**Point defects in crystals that contain silicon: maximum atomic spin moment and gap between filled and empty levels**

I calculated the maximum atomic spin moment and gap between filled and empty levels of 8 point defects in crystals that contain silicon with HSE06, using the unnamed plane-wave code, and the table lists the results. The structures used here had been relaxed beforehand with PBE, not with the method of the calculations themselves.

```json
[
  {"crystal": "Sc2Si2O7", "crystal structure": "C2/m", "defect": "Ti-doped, cell of 55 atoms", "max. spin moment of an atom (μB)": 0.7, "gap between filled and empty levels (eV)": 3.337},
  {"crystal": "SiO2", "crystal structure": "C222_1", "defect": "Si vacancy, cell of 35 atoms", "max. spin moment of an atom (μB)": 0.8, "gap between filled and empty levels (eV)": 2.986},
  {"crystal": "Si2GeO6", "crystal structure": "C2", "defect": "F interstitial, cell of 37 atoms", "max. spin moment of an atom (μB)": 0.6, "gap between filled and empty levels (eV)": 2.109},
  {"crystal": "SiGeO4", "crystal structure": "P2_1/c", "defect": "Cr-doped, cell of 48 atoms", "max. spin moment of an atom (μB)": 1.7, "gap between filled and empty levels (eV)": 1.898},
  {"crystal": "Si2GeN4", "crystal structure": "I-42d", "defect": "Si vacancy, cell of 27 atoms", "max. spin moment of an atom (μB)": 0.5, "gap between filled and empty levels (eV)": 1.510},
  {"crystal": "MgZnSi2N4", "crystal structure": "P2_1", "defect": "Si-on-N antisite (site 2 of 4), cell of 32 atoms", "max. spin moment of an atom (μB)": 0.2, "gap between filled and empty levels (eV)": 0.983},
  {"crystal": "Ge2SiN4", "crystal structure": "Pm", "defect": "In-doped, cell of 42 atoms", "max. spin moment of an atom (μB)": 0.4, "gap between filled and empty levels (eV)": 0.259},
  {"crystal": "LuScSi2O7", "crystal structure": "C2", "defect": "Cd-doped, cell of 44 atoms", "max. spin moment of an atom (μB)": 0.2, "gap between filled and empty levels (eV)": 0.108}
]
```

Of the crystals listed, Ti-doped Sc2Si2O7 has the largest gap between filled and empty levels, 3.337 eV, and Cd-doped LuScSi2O7 the smallest, 0.108 eV. On the whole, the gap between filled and empty levels is larger where the maximum atomic spin moment is larger. Cr-doped SiGeO4 has a larger maximum atomic spin moment than Ti-doped Sc2Si2O7 (1.7 μB against 0.7 μB), yet its gap between filled and empty levels is smaller: 1.898 eV against 3.337 eV.